Project table of crystals of space group R-3m that contain oxygen with minimum optical phonon frequency and Young's modulus

What follows are 10 crystals of space group R-3m that contain oxygen with their minimum optical phonon frequency and Young's modulus. Every value comes from our own PBEsol calculations in VASP.

| crystal | min. optical phonon at Γ (cm⁻¹) | Young's modulus (GPa) |
|---|---|---|
| ZrTiO4 | −181 | 263.7 |
| MgGeO2 | −96 | 165.9 |
| BaMgC2O6 | −81 | 91.5 |
| Cs2Sn2O3 | 35 | 43.9 |
| CsNaI2O8 | 41 | 16.3 |
| CuBiO2 | 60 | 53.8 |
| K2SrC2O6 | 63 | 52.8 |
| NaCu3O2 | 67 | 19.3 |
| NaTlO2 | 132 | 108.7 |
| ScZn2Al3O8 | 166 | 241.5 |

Plotting the Young's modulus against the minimum optical phonon frequency for this set gives no clear pattern. Split the table in two: the 3 crystals that contain sodium average 48.1 GPa in Young's modulus, and the rest average 130.4 GPa. No crystal in the table has a Young's modulus above that of ZrTiO4 (263.7 GPa) or below that of CsNaI2O8 (16.3 GPa). If you see a negative entry among these phonon frequencies, it is an imaginary frequency. That alone is enough to say the structure is not stable in this form.